A look at Fermi velocities in crystals that contain antimony

Calculations with LDA, run in FLEUR MaX-R8.1, supplied the Fermi velocities of the 10 crystals that contain antimony collected in the table below. Before these calculations, the crystal structures had been relaxed with a different method, rev-vdW-DF2. One column stands apart: the mean atomic mass is read off the formula, not obtained from the calculations.

| crystal | mean atomic mass (u) | mean Fermi velocity (×10⁵ m/s) |
|---|---|---|
| B2SbN (P-3m1) | 39 | 9.38 |
| SnPbSbH (Amm2) | 112 | 10.17 |
| CrSbCl (P3m1) | 70 | 2.26 |
| GaSb (rock salt) | 96 | 11.46 |
| SnPbSbCl (Amm2) | 121 | 6.87 |
| SnPbSbF (Amm2) | 117 | 6.17 |
| HgSbAs (R3m) | 132 | 6.38 |
| GaSb (P4/nmm) | 96 | 8.57 |
| BSbN2 (R3m) | 40 | 4.78 |
| CdSnBiSb (Pmm2) | 140 | 6.94 |

In this set of crystals, the Fermi velocity does not appear to depend in any clear way on the mean atomic mass. The highest Fermi velocity in the table belongs to GaSb (rock salt), at 11.46 ×10⁵ m/s, while CrSbCl sits at the other end with 2.26 ×10⁵ m/s.